Listed here are the mean nearest-neighbour distance and surface energy of 7 films with (100) faces, as obtained from PET-OMat-S calculations run in UPET.

```
crystal          crystal structure    film  mean nearest-neighbour distance (Å)  surface energy (J/m²)
PdGe(100)                     Pnma  11.4 Å                                 2.52                  1.194
Si4Ge2SnC3(100)              I-4m2   5.2 Å                                 1.99                  1.076
TiAlPdAs(100)               Pmn2_1   9.0 Å                                 2.49                  1.146
GaNi2As(100)                Pmn2_1   3.5 Å                                 2.33                  0.919
YMnSi(100)                  P4/nmm   7.7 Å                                 2.54                  1.482
CoRu3(100)                    Imm2   8.0 Å                                 2.52                  2.928
Pb6SeS5(100)                  C2/m  19.2 Å                                 2.83                  0.345
```

Knowing the surface energy of a crystal in this table tells little about its mean nearest-neighbour distance.